Band gap and mean nearest-neighbour distance of crystals that contain phosphorus

Below are band gap and mean nearest-neighbour distance of 8 crystals that contain phosphorus. We calculated them with VASP at the PBE level.

\begin{tabular}{lrr}
\hline
crystal & band gap (eV) & mean nearest-neighbour distance (Å) \\
\hline
SiSnP2 (P3m1) & 0.71 & 2.35 \\
Al5GaP6 (Pmm2) & 1.61 & 2.38 \\
AlGa3AsP3 (R3m) & 1.20 & 2.39 \\
NbMnP2 (P-3m1) & 0.00 & 2.39 \\
AlGa2InAsP3 (Cm) & 0.70 & 2.42 \\
CaAg2P2 (I4/mmm) & 0.00 & 2.60 \\
In4As3P (Amm2) & 0.00 & 2.63 \\
Ga6SbPSe4 (C2/m) & 0.00 & 2.65 \\
\hline
\end{tabular}

On the whole, the band gap is smaller in crystals whose mean nearest-neighbour distance is larger. The tendency does not hold for AlGa2InAsP3 compared with NbMnP2. AlGa2InAsP3 has the larger mean nearest-neighbour distance, 2.42 Å against 2.39 Å. Its band gap of 0.70 eV is still larger than the 0.00 eV of NbMnP2.

Compare Al5GaP6 and NbMnP2. The mean nearest-neighbour distance is almost equal (2.38 Å and 2.39 Å). The band gap is clearly different (1.61 eV and 0.00 eV). The mean band gap is 1.17 eV for the 3 crystals that contain aluminium. It is 0.14 eV for all other entries.